The table below lists the electron affinity, band gap and ionisation energy of 11 films that contain arsenic, calculated with revTPSS in VASP. The crystal structures were relaxed beforehand with PBEsol.

```
crystal           crystal structure    film  electron affinity (eV)  band gap (eV)  ionisation energy (eV)
Al2AsP(11-20)                   R3m  17.7 Å                    4.54          0.992                   5.535
GaAs(110)               zinc blende   4.0 Å                    3.63          1.613                   5.238
Ga5As2P3(11-20)                 R3m   5.9 Å                    4.96          0.253                   5.218
Al2InAs2P(100)                I-4m2  10.1 Å                    4.54          0.640                   5.175
Ga3In2SbAs4(010)                 Cm   4.2 Å                    3.59          1.508                   5.097
GaIn2As2P(010)                   Cm   6.2 Å                    4.64          0.401                   5.042
Ga2InAsP2(010)                 Imm2   8.0 Å                    4.11          0.836                   4.947
Al3SbAs2(010)                  Imm2  18.6 Å                    4.39          0.515                   4.903
AlGa2SbAs2(100)                Imm2   8.3 Å                    4.08          0.730                   4.813
SrCd2As2(0001)                P-3m1  14.7 Å                    3.64          0.412                   4.054
KMgAs(11-20)                 P6_3mc   6.7 Å                    2.84          0.951                   3.790
```

Crystals with a larger electron affinity tend to have a smaller band gap. Comparing Al2AsP(11-20) with SrCd2As2(0001) gives a counterexample. The electron affinity is larger for Al2AsP(11-20) (4.54 eV against 3.64 eV), while the band gap is larger (0.992 eV against 0.412 eV). The electron affinity ranges from 2.84 eV for KMgAs(11-20) to 4.96 eV for Ga5As2P3(11-20).